### Calculated formation energy, mean nearest-neighbour distance and density of crystals that contain tin

For 13 crystals that contain tin, the formation energy, mean nearest-neighbour distance and density were calculated with rev-vdW-DF2, using CP2K, and the results are collected in the table. The column of mean atomic mass comes from the formula, not from the calculations.

```
crystal	structure	formation energy (eV/atom)	mean nearest-neighbour distance (Å)	density (g/cm³)	mean atomic mass (u)
Cs2Sn2Br5Cl	Pmc2_1	-1.566	3.0726	4.3	93.8
ZrTi2SnS8	P2	-1.249	2.4683	3.7	46.8
Zr3SnS8	Imm2	-1.227	2.5603	4.0	54.1
ZrTa2SnS8	P2	-1.153	2.4697	5.2	69.0
MgSnSe2	P-6m2	-0.592	2.6707	3.8	75.2
Nb2MoSnSe8	Pmm2	-0.526	2.6084	6.1	86.0
PtSnSe4	C2/m	-0.346	2.5898	7.1	104.9
ZnSnTeSe	P-6m2	-0.198	2.7069	4.7	97.7
InSn	CsCl type	0.033	3.3299	6.8	116.8
Sn3As4	Fd-3m	0.174	2.7633	5.4	93.7
Ge3Sn3N8	P-6	0.203	1.9222	5.5	49.0
PtSiSnC	P3m1	0.232	2.1575	8.8	88.5
GeSnPb8	R3m	0.256	2.9414	7.6	184.9
```

The mean atomic mass and the mean nearest-neighbour distance move mostly in the same direction: a higher mean atomic mass usually goes with a larger mean nearest-neighbour distance. The tendency does not hold for PtSnSe4 compared with Sn3As4. With 104.9 u its mean atomic mass is higher than the 93.7 u of Sn3As4, while its mean nearest-neighbour distance of 2.5898 Å is smaller than 2.7633 Å.

The comparison of PtSiSnC with Zr3SnS8 shows yet another exception of the same kind. With 88.5 u, PtSiSnC has the higher mean atomic mass (against 54.1 u for Zr3SnS8), and still its mean nearest-neighbour distance, 2.1575 Å, is smaller than the 2.5603 Å obtained for Zr3SnS8. Of all crystals in the table, InSn has the largest mean nearest-neighbour distance, at 3.3299 Å, and Ge3Sn3N8 the smallest, at 1.9222 Å.